Table: band gaps for crystals that contain antimony

We calculate band gaps for 6 crystals that contain antimony with SCAN, using VASP 6.6.1, and list them below. A prior relaxation with r2SCAN+rVV10 supplies the structures used here. The atomic mass column needs no calculation. Each value derives from the formula. Calculations like these leave open whether each crystal can actually be made. Some are purely hypothetical.

```
crystal      structure  mean atomic mass (u)  band gap (eV)
Pb4Sb2Te2S5       R-3m                   114            0.4
GeBiSb3Te7        P3m1                   128            0.3
InGeSbTe4          R3m                   117            0.2
Al2In4Sb3N3       P3m1                    77            0.0
Ga3B3SbN5         P3m1                    36            0.0
InSbAsP            R3m                    86            0.0
```

Crystals with a larger band gap tend to have a higher mean atomic mass as well. Not every pair follows the rule. The band gap of Pb4Sb2Te2S5 is larger than that of GeBiSb3Te7, 0.4 eV against 0.3 eV, yet its mean atomic mass, 114 u, is lower than that of GeBiSb3Te7, 128 u.